The following table gathers 18 point defects in crystals that contain bromine, together with their change in volume per atom and maximum atomic spin moment as calculated at the PBE level in GPAW.

| crystal | crystal structure | defect | change in volume (%) | max. spin moment of an atom (μB) |
|---|---|---|---|---|
| CsPb2Br5 | I4/mcm | Ba-doped, cell of 32 atoms | -1.40 | 0.1 |
| Cs2Na2PBr | P4mm | 12.5% Pb | 3.48 | 0.1 |
| Na3BrO | Pm-3m | 25% S | -1.68 | 0.2 |
| CaPdBr6 | R-3 | Ag-doped, cell of 32 atoms | 0.99 | 0.2 |
| CsTlBrCl | P4mm | Cd-doped, cell of 32 atoms | -0.84 | 0.2 |
| K2PtBr4 | P4/mmm | 6.25% Se, +2.4% biaxial strain in the (001) plane | -0.65 | 0.3 |
| K2IBr | P4/mmm | Se-doped, cell of 32 atoms | -0.09 | 0.3 |
| NaBr | rock salt | Te-doped, cell of 32 atoms | 1.98 | 0.3 |
| Li3BrCl2 | P3m1 | Te-doped, cell of 48 atoms | 1.06 | 0.3 |
| Na4BrCl3 | Immm | 8.33% Se, −0.75% biaxial strain in the (100) plane | 0.87 | 0.3 |
| CsK3Br4 | Im-3m | 6.25% Se | 0.04 | 0.3 |
| KBr | R-3m | Se-doped, −2.4% biaxial strain in the (111) plane, cell of 32 atoms | 0.56 | 0.3 |
| Rb3BrCl2 | P-6m2 | Se-doped, cell of 24 atoms | 0.19 | 0.4 |
| Rb2SnBr6 | Fm-3m | 16.7% Te | 0.56 | 0.4 |
| Li4BrCl3 | Cmmm | S-doped, cell of 32 atoms | 0.29 | 0.4 |
| K4Br3Cl | Pm-3m | S-doped, cell of 32 atoms | -0.14 | 0.4 |
| Na2BrF | P4/mmm | O-doped, cell of 32 atoms | -4.51 | 0.5 |
| LiBr | rock salt | 6.25% Mn | 0.52 | 3.6 |

As for the change in volume per atom, the two ends of the range are marked by Cs2Na2PBr with 12.5% Pb with 3.48 % and by O-doped Na2BrF with -4.51 %. For this set of crystals, the maximum atomic spin moment neither rises nor falls in any recognisable way with the change in volume per atom.